So far I have finished 16 crystals that contain zirconium. The table shows their mean nearest-neighbour distance and density, all calculated with SevenNet-l3i5 in SevenNet 0.13.0.

| crystal | mean nearest-neighbour distance (Å) | density (g/cm³) |
|---|---|---|
| ZrHfTa2O8 (P-4m2) | 2.04 | 9.4 |
| ZrHf3O8 (P-43m) | 2.11 | 9.3 |
| Zr5AgSb3 (P6_3/mcm) | 2.92 | 7.9 |
| ZrMoN2 (Pnnm) | 2.23 | 7.9 |
| Zr3Hf2O10 (I4/mmm) | 2.21 | 7.8 |
| ZrHfSiGeO8 (I-4) | 1.80 | 6.7 |
| ZrVN2 (P-3m1) | 2.18 | 6.5 |
| ZrTi2Cr2N5 (R3m) | 2.12 | 6.1 |
| Zr4AlGeC2 (P-6m2) | 2.48 | 5.9 |
| Zr4TiO10 (R-3m) | 2.17 | 5.8 |
| ZrTi5N6 (C2/m) | 2.11 | 5.7 |
| ScZr4AlN2 (P-6m2) | 2.48 | 5.6 |
| Sr3ZrNb2O9 (P-3m1) | 2.22 | 5.4 |
| ZrHfSn2S8 (C2/m) | 2.58 | 4.4 |
| Zr2N2O (I4/mmm) | 2.06 | 4.1 |
| Mg2ZrTiO6 (Amm2) | 1.94 | 3.4 |

Zr5AgSb3 comes out with the largest mean nearest-neighbour distance in the table, 2.92 Å, while the smallest mean nearest-neighbour distance, 1.80 Å, belongs to ZrHfSiGeO8. I looked for a trend between mean nearest-neighbour distance and density but found none that is clear in these data. The mean nearest-neighbour distance of ZrHfTa2O8, 2.04 Å, is close to that of Zr2N2O, 2.06 Å. The density is not, since I get 9.4 g/cm³ and 4.1 g/cm³.